**Crystals of space group P-6m2 that contain selenium, effective electron mass, lattice parameter a and effective hole mass**

For 7 crystals of space group P-6m2 that contain selenium I calculated the effective electron mass, lattice parameter a and effective hole mass with PBE+D3(BJ), running the calculations in GPAW 26.7.0. The table lists the results.

| crystal | electron mass (mₑ) | a (Å) | hole mass (mₑ) |
|---|---|---|---|
| InSe | 0.07 | 4.02 | 0.1 |
| Al2TeSe | 0.44 | 3.90 | 0.3 |
| GaInSe2 | 0.08 | 3.90 | 0.2 |
| GaSe | 0.11 | 3.78 | 0.2 |
| Ga4SeS3 | 0.18 | 3.65 | 0.4 |
| W3MoSe8 | 0.49 | 3.28 | 0.9 |
| WMoSe4 | 0.49 | 3.28 | 0.9 |

Crystals with a larger effective hole mass mostly have a smaller lattice parameter a. This does not hold for Al2TeSe and GaSe: Al2TeSe has the larger effective hole mass of the two, 0.3 mₑ against 0.2 mₑ, and still the larger lattice parameter a, 3.90 Å against 3.78 Å.